Calculations with WC, run in FLEUR, supplied the minimum direct gaps of the 7 crystals with the fluorite structure collected in the table below. The structures themselves were not optimized in this step but had already been relaxed with PBEsol. One column stands apart: the mean atomic mass is read off the formula, not obtained from the calculations.

```
crystal  mean atomic mass (u)  minimum direct gap (eV)
TiO2                       27                     1.81
SrF2                       42                     7.09
CdF2                       50                     3.44
SnF2                       52                     3.34
SrCl2                      53                     5.41
CeO2                       57                     2.10
BaCl2                      69                     5.62
```

The minimum direct gap spans a range from 1.81 eV for TiO2 up to 7.09 eV for SrF2. In this set of crystals, the minimum direct gap does not appear to depend in any clear way on the mean atomic mass.